**Crystals that contain oxygen, computed mean nearest-neighbour distance and density**

This table covers 8 crystals that contain oxygen. The columns give mean nearest-neighbour distance and density, calculated with SevenNet-0 in SevenNet.

| crystal | mean nearest-neighbour distance (Å) | density (g/cm³) |
|---|---|---|
| MgSiO3 (Imm2) | 1.82 | 3.80 |
| Mg2Al3InO8 (Cm) | 1.93 | 4.11 |
| Ge2SnO3 (I4/mmm) | 2.03 | 5.04 |
| Zn2CdO3 (R3) | 2.03 | 5.82 |
| YFeO3 (R3c) | 2.05 | 5.28 |
| MgSnO3 (R32) | 2.07 | 5.41 |
| GeSnCO (P3m1) | 2.12 | 5.68 |
| SrSc2HfO6 (P4/mmm) | 2.14 | 5.85 |

SrSc2HfO6 has the highest density in the table, 5.85 g/cm³. The lowest density belongs to MgSiO3, with 3.80 g/cm³. A higher density mostly goes with a larger mean nearest-neighbour distance. Compare Zn2CdO3 and MgSnO3. For Zn2CdO3, the density is 5.82 g/cm³, for MgSnO3 it is 5.41 g/cm³. So the density of Zn2CdO3 is higher. But the mean nearest-neighbour distance of Zn2CdO3, 2.03 Å, is smaller than that of MgSnO3, 2.07 Å. 3 crystals contain magnesium. Their mean density is 4.44 g/cm³. For the others it is 5.53 g/cm³.